Band gap and volume per atom for a set of crystals of space group R-3m

Using optB88-vdW in SIESTA, we obtain the band gap and volume per atom of 11 crystals of space group R-3m. The table below lists the results.

| crystal | band gap (eV) | volume per atom (Å³) |
|---|---|---|
| Ga3Ge2 | 0.00 | 20.54 |
| HgCl2 | 2.07 | 26.38 |
| Sr2BrN | 1.99 | 24.54 |
| CdCl2 | 3.33 | 25.06 |
| BeAg4O6 | 0.00 | 14.64 |
| Sr2NF | 1.50 | 18.90 |
| LuAgF4 | 2.24 | 14.64 |
| ScAgF4 | 2.52 | 13.42 |
| TiSe2 | 0.00 | 23.69 |
| ZnCl2 | 4.22 | 21.46 |
| RbScO2 | 3.32 | 14.81 |

In this table, the volume per atom does not follow the band gap in any clear way. The band gap hardly separates CdCl2 (3.33 eV) from RbScO2 (3.32 eV), yet their volume per atom does: 25.06 Å³ against 14.81 Å³. Along the series ZnCl2 4.22 eV, CdCl2 3.33 eV, HgCl2 2.07 eV, in which a single element descends its group, each step lowers the band gap. The 3 crystals that contain chlorine have a mean band gap of 3.21 eV, the others a mean of 1.45 eV.